**Computed band gap and volume per atom of selected crystals that contain arsenic**

Using r2SCAN in GPAW, I worked out the band gap and volume per atom for 17 crystals that contain arsenic, and these calculated values make up the table below.

| crystal | structure | band gap (eV) | volume per atom (Å³) |
|---|---|---|---|
| SrCa2AsBr3 | P4/mmm | 1.733 | 31.64 |
| LiBeAs | P4/nmm | 1.423 | 14.57 |
| Al2InAs3 | P3m1 | 1.378 | 24.67 |
| MgGeAs2 | I-42d | 1.226 | 24.68 |
| SrAs2C | R-3m | 1.028 | 34.08 |
| Tl3AsSe2S | Cm | 0.925 | 29.18 |
| B3Sb2As | P3m1 | 0.854 | 16.57 |
| AlGa4Sb2As3 | Cm | 0.753 | 25.14 |
| AlGa2As2N | I-4m2 | 0.380 | 18.53 |
| Al3BSb2As2 | Pmm2 | 0.231 | 23.41 |
| In3SbAsP | Cm | 0.000 | 29.40 |
| InAs | NiAs type | 0.000 | 23.20 |
| Zn3AsP | Cmme | 0.000 | 18.93 |
| TlAs2 | P6/mmm | 0.000 | 22.96 |
| GaInSbAs | Pmm2 | 0.000 | 28.59 |
| GaIn3Sb2As2 | Pmm2 | 0.000 | 30.07 |
| NbAs | I4_1md | 0.000 | 17.58 |

The volume per atom and the band gap do not appear to be related in any obvious way here. Tl3AsSe2S and In3SbAsP have almost the same volume per atom (29.18 Å³ and 29.40 Å³), but their band gap differs clearly, at 0.925 eV and 0.000 eV. The volume per atom ranges from 14.57 Å³ for LiBeAs up to 34.08 Å³ for SrAs2C.